## Results for crystals of three elements: density and mean nearest-neighbour distance

For 10 crystals of three elements, the table gives the density and mean nearest-neighbour distance. The values come from calculations with r2SCAN, carried out in the unnamed code. The column of mean atomic masses is taken from the formulas rather than computed.

| crystal | structure | density (g/cm³) | mean atomic mass (u) | mean nearest-neighbour distance (Å) |
|---|---|---|---|---|
| Ba3InO | Pm-3m | 5.4 | 108.56 | 2.980 |
| ZrHfN2 | P-6m2 | 10.4 | 74.43 | 2.274 |
| HfVN2 | P4/mmm | 10.4 | 64.36 | 2.177 |
| Sc2HfN3 | P-3m1 | 7.5 | 51.74 | 2.236 |
| Li2ZrF6 | P-31m | 3.7 | 24.34 | 2.007 |
| Si5Ge6Pb | P3m1 | 4.8 | 65.28 | 2.430 |
| KAlO2 | P4_12_12 | 2.8 | 24.52 | 1.995 |
| ZrTiN2 | P4/mmm | 6.4 | 41.78 | 2.214 |
| SrCaF4 | P4/nmm | 3.8 | 33.95 | 2.420 |
| Ni2PdSn4 | P1 | 8.8 | 99.81 | 2.627 |

Where the mean nearest-neighbour distance is larger, the mean atomic mass is usually higher too. SrCaF4 and HfVN2 form an exception. The mean nearest-neighbour distance of SrCaF4 (2.420 Å) is larger than that of HfVN2 (2.177 Å). Even so, the mean atomic mass of SrCaF4 (33.95 u) is lower than that of HfVN2 (64.36 u). Of all crystals in the table, Ba3InO has the largest mean nearest-neighbour distance, at 2.980 Å. The smallest mean nearest-neighbour distance belongs to KAlO2, at 1.995 Å.